Crystals that contain aluminium: formation energy, elastic constant C33, minimum optical phonon frequency and elastic constant C12

Calculations with MACE-MPA-0 in MACE 0.3.16 gave the formation energy, elastic constant C33, minimum optical phonon frequency and elastic constant C12 shown here for 14 crystals that contain aluminium.

```
crystal            formation energy (eV/atom)  C33 (GPa)  min. optical phonon at Γ (cm⁻¹)  C12 (GPa)
AlGa2SbP4 (P-4m2)                     -0.2531      84.01                               31      36.84
Al2In2S3O3 (R3)                       -1.3416     113.53                               37     127.74
La2Al8Mo (P4/mmm)                     -0.2200     117.66                               84      22.91
Al2In3As2P3 (R3m)                     -0.3272     125.14                               36      51.64
Al6GaAs6P (R3m)                       -0.4808     149.64                               38      60.51
Al2GaInS6 (P-3m1)                     -0.6991     160.83                              -59      85.79
TaAl2Ni (I-4m2)                       -0.2353     189.48                              111     182.18
AlGa4P2N3 (R3m)                       -0.4377     249.76                               65      50.83
BaAl2SnO6 (R3)                        -2.5355     274.65                              137     112.39
NbAlCoRh (P4mm)                       -0.5763     324.54                              114     117.60
Zr2NbAl3N6 (P3m1)                     -1.2090     434.31                               73     172.93
NbAlRu2 (P4/mmm)                      -0.5692     437.95                              152     173.55
ScAlGa2N4 (R3m)                       -0.7769     449.91                               99     139.49
Ti3AlN4 (R-3m)                        -1.5955     495.85                              128     131.92
```

Of all entries, NbAlRu2 has the highest minimum optical phonon frequency, 152 cm⁻¹, and Al2GaInS6 the lowest minimum optical phonon frequency, -59 cm⁻¹. The table shows a tendency for the minimum optical phonon frequency to be higher in crystals whose elastic constant C33 is higher. An exception is ScAlGa2N4: its elastic constant C33 is higher than that of BaAl2SnO6 (449.91 GPa against 274.65 GPa), but its minimum optical phonon frequency is lower (99 cm⁻¹ against 137 cm⁻¹). A further exception is Al2GaInS6: its elastic constant C33 is higher than that of Al2In2S3O3 (160.83 GPa against 113.53 GPa), yet its minimum optical phonon frequency is lower (-59 cm⁻¹ against 37 cm⁻¹). Phonon frequencies below zero in this table are imaginary frequencies written as negative numbers. A structure with such frequencies is not stable in this form.